Calculations with r2SCAN in VASP 6.6.1 supply the density of states near the Fermi level and elastic constant C33 of 16 crystals of space group P3m1, which the following table sets side by side. One column, the mean atomic mass, stands apart: the formula determines it, not the calculations.

| crystal | DOS within 0.2 eV of the Fermi level (states/eV per atom) | C33 (GPa) | mean atomic mass (u) |
|---|---|---|---|
| Ga2SbAs | 0.0 | 135 | 84 |
| AlGaBi2 | 0.0 | 96 | 129 |
| Al4Bi2SbP | 0.0 | 119 | 85 |
| AlIn2Bi3 | 0.0 | 73 | 147 |
| In2BAsP2 | 0.0 | 187 | 63 |
| Si3Sn | 0.1 | 185 | 51 |
| Si5C | 0.1 | 285 | 25 |
| AlBSbN | 0.1 | 269 | 43 |
| Ga2InSbP2 | 0.1 | 139 | 73 |
| Si5Pb | 0.1 | 164 | 58 |
| AlIn3Sb3N | 0.1 | 109 | 94 |
| SiC | 0.2 | 561 | 20 |
| GeC | 0.2 | 472 | 42 |
| HfWSi | 0.4 | 263 | 130 |
| TiNb2SiC4 | 0.5 | 228 | 39 |
| GeSn | 0.5 | 114 | 96 |

SiC has the highest elastic constant C33 in the table, 561 GPa, while AlIn2Bi3 has the lowest, 73 GPa. The table shows an opposing tendency: a higher mean atomic mass usually goes with a lower elastic constant C33. With a mean atomic mass of 130 u, HfWSi outranks Ga2SbAs at 84 u. Its elastic constant C33, however, comes out higher: 263 GPa for HfWSi against 135 GPa for Ga2SbAs.